I calculated the ionisation energy, surface energy, mean nearest-neighbour distance and minimum direct gap of 14 films that contain tellurium with PBEsol, using the unnamed code, and collected the results in the following table.

```
crystal,crystal structure,film,ionisation energy (eV),surface energy (J/m²),mean nearest-neighbour distance (Å),minimum direct gap (eV)
TeO2(100),P4_12_12,7.3 Å,5.788,0.435,1.894,3.0
Mg2TeS(11-20),P3m1,10.7 Å,5.659,0.339,2.529,2.4
Zn5Te2Se2S(11-20),R3m,4.1 Å,5.639,0.266,2.388,2.5
ZnBe2CdTe3Se(010),Cm,6.2 Å,5.546,0.397,2.371,1.7
Cd5Te3Se2(100),I-4m2,4.5 Å,5.408,0.249,2.641,1.7
Cd4HgTe4Se(100),Imm2,4.5 Å,5.370,0.213,2.678,1.8
Zn4BeTe2Se3(100),Imm2,6.1 Å,5.279,0.402,2.397,1.7
ZnCd2Te3(100),Imm2,6.7 Å,5.234,0.301,2.660,1.6
ZnBeTe2(110),I-42d,10.3 Å,5.233,0.417,2.448,2.1
Zn2Cd2TeS3(11-20),P3m1,10.1 Å,5.161,0.171,2.393,1.2
ZnTe(110),zinc blende,19.3 Å,5.120,0.337,2.604,1.5
Al2CuAgTe4(100),I-42m,15.2 Å,5.045,0.799,2.563,0.5
Ge3SnTe2Se2(010),Cm,6.2 Å,4.686,0.421,2.596,0.7
Sn2Pb3Te4Se(100),I4mm,8.9 Å,4.540,0.305,2.964,0.5
```

Crystals with a higher ionisation energy tended to have a larger minimum direct gap as well. An exception to this was ZnBe2CdTe3Se(010): its ionisation energy (5.546 eV) was higher than that of ZnBeTe2(110) (5.233 eV), but its minimum direct gap (1.7 eV) was smaller than that of ZnBeTe2(110) (2.1 eV).